The table covers 9 crystals of space group P-43m that contain phosphorus. Their band gaps were not measured but calculated, using LDA as implemented in FLEUR MaX-R8.1. The crystal structures had been relaxed with PBE before these calculations. The mean atomic mass was worked out from the formula and was not part of the computed results.

```json
[
  {"crystal": "GaB3P4", "mean atomic mass (u)": 28.26, "band gap (eV)": 0.4},
  {"crystal": "Al3GaP4", "mean atomic mass (u)": 34.32, "band gap (eV)": 1.5},
  {"crystal": "Al4AsP3", "mean atomic mass (u)": 34.47, "band gap (eV)": 1.2},
  {"crystal": "Ga4AsP3", "mean atomic mass (u)": 55.84, "band gap (eV)": 1.0},
  {"crystal": "AlIn3P4", "mean atomic mass (u)": 61.92, "band gap (eV)": 0.9},
  {"crystal": "GaIn3P4", "mean atomic mass (u)": 67.26, "band gap (eV)": 0.4},
  {"crystal": "In4P3N", "mean atomic mass (u)": 70.78, "band gap (eV)": 0.0},
  {"crystal": "In4AsP3", "mean atomic mass (u)": 78.39, "band gap (eV)": 0.0},
  {"crystal": "In4As3P", "mean atomic mass (u)": 89.38, "band gap (eV)": 0.0}
]
```

A higher mean atomic mass tended to go with a smaller band gap in this table. Not every pair followed it. Ga4AsP3 had a higher mean atomic mass than GaB3P4 (55.84 u against 28.26 u), but a band gap of 1.0 eV, which was larger than the 0.4 eV of GaB3P4. The series Al4AsP3 1.2 eV, Ga4AsP3 1.0 eV, In4AsP3 0.0 eV differed in only one element, taken from successive rows of one group, and its band gap decreased step by step.

With LDA, calculated band gaps usually came out smaller than measured values.